I calculated the density of states near the Fermi level, volume per atom and net spin moment per atom of 15 crystals that contain copper with r2SCAN, using VASP 6.6.1, and the values are collected in the table below.

| crystal | DOS within 0.2 eV of the Fermi level (states/eV per atom) | volume per atom (Å³) | net moment per atom (μB) |
|---|---|---|---|
| MnCu2SnTe4 (I-42m) | 0.078 | 29.4 | 0.6 |
| TiCuMo (half-Heusler) | 0.382 | 17.9 | 1.0 |
| Ti2Nb2Cu5Ag (P4mm) | 0.620 | 14.6 | 0.1 |
| TiCu (CsCl type) | 0.552 | 14.4 | 0.5 |
| LaNi4Cu (P-6m2) | 0.755 | 14.2 | 0.2 |
| Ti2Cu5AgMo2 (P4mm) | 0.433 | 14.1 | 0.1 |
| CoCu2 (fluorite) | 0.393 | 14.1 | 0.7 |
| CoCu2Ag2 (R3m) | 0.447 | 13.9 | 0.4 |
| Al2Ni2Cu3Ag3 (Pm) | 0.484 | 13.8 | 0.1 |
| Zn4CuO5 (I-4m2) | 0.215 | 11.8 | 0.1 |
| FeCu3 (Fm-3m) | 0.521 | 11.8 | 0.8 |
| FeCu7 (Fm-3m) | 0.823 | 11.7 | 0.4 |
| Zn2Ni5Cu (I4/mmm) | 0.773 | 11.2 | 0.2 |
| Co3Cu (P-6m2) | 0.850 | 10.9 | 1.3 |
| Ni7Cu (Fm-3m) | 1.103 | 10.6 | 0.5 |

In this table, density of states near the Fermi level does not follow net spin moment per atom in any consistent direction.